The lattice parameter a and c-axis Drude plasma energy of crystals of space group R-3m that contain rhodium from calculation

The table lists the lattice parameter a and c-axis Drude plasma energy of 8 crystals of space group R-3m that contain rhodium, calculated with PBE in VASP.

| crystal | a (Å) | c-axis Drude plasma energy (eV) |
|---|---|---|
| Co2RhIr | 2.6549 | 6.450 |
| Cu3Rh | 2.6334 | 5.995 |
| Co3Rh | 2.5852 | 5.931 |
| RhMo | 2.7535 | 6.997 |
| Co2NiRh | 2.5832 | 5.548 |
| RhRu3 | 2.6961 | 7.633 |
| Co2PtRh | 2.6738 | 4.808 |
| TiAl2Rh | 2.8968 | 4.344 |

Among these crystals, the c-axis Drude plasma energy is highest for RhRu3 (7.633 eV) and lowest for TiAl2Rh (4.344 eV). The c-axis Drude plasma energy and the lattice parameter a show no clear relation in this table.